## Calculated density and Young's modulus of crystals that contain selenium

Below are density and Young's modulus of 13 crystals that contain selenium, calculated with PET-OMat-S using UPET 0.3.1.

```json
[
  {"crystal": "Ti2FeSeS2 (C2)", "density (g/cm³)": 5.215, "Young's modulus (GPa)": 121.8},
  {"crystal": "Ba2TaAlSe6 (P4/mmm)", "density (g/cm³)": 5.905, "Young's modulus (GPa)": 77.4},
  {"crystal": "BaNiSeO (Cmcm)", "density (g/cm³)": 5.641, "Young's modulus (GPa)": 68.9},
  {"crystal": "Zn4TeSe2S (Ama2)", "density (g/cm³)": 4.980, "Young's modulus (GPa)": 68.3},
  {"crystal": "MgZnSe2 (R3m)", "density (g/cm³)": 4.064, "Young's modulus (GPa)": 53.9},
  {"crystal": "ZnCdSe2 (Pmc2_1)", "density (g/cm³)": 5.235, "Young's modulus (GPa)": 51.8},
  {"crystal": "Ag4TeSeS4 (Cm)", "density (g/cm³)": 6.273, "Young's modulus (GPa)": 47.0},
  {"crystal": "AlAgTeSe (Cc)", "density (g/cm³)": 5.017, "Young's modulus (GPa)": 44.6},
  {"crystal": "Ni2SeS (P-3m1)", "density (g/cm³)": 6.582, "Young's modulus (GPa)": 43.0},
  {"crystal": "Cd5Se4S (R3m)", "density (g/cm³)": 5.189, "Young's modulus (GPa)": 41.9},
  {"crystal": "ZnIn2Te3Se (Cm)", "density (g/cm³)": 5.320, "Young's modulus (GPa)": 36.7},
  {"crystal": "MgCd4Te4Se (R3m)", "density (g/cm³)": 5.096, "Young's modulus (GPa)": 34.4},
  {"crystal": "Li2VSe2 (I222)", "density (g/cm³)": 3.569, "Young's modulus (GPa)": 31.1}
]
```

The highest Young's modulus in the table belongs to Ti2FeSeS2, at 121.8 GPa, and the lowest to Li2VSe2, at 31.1 GPa. Across these crystals, knowing the Young's modulus says little about the density.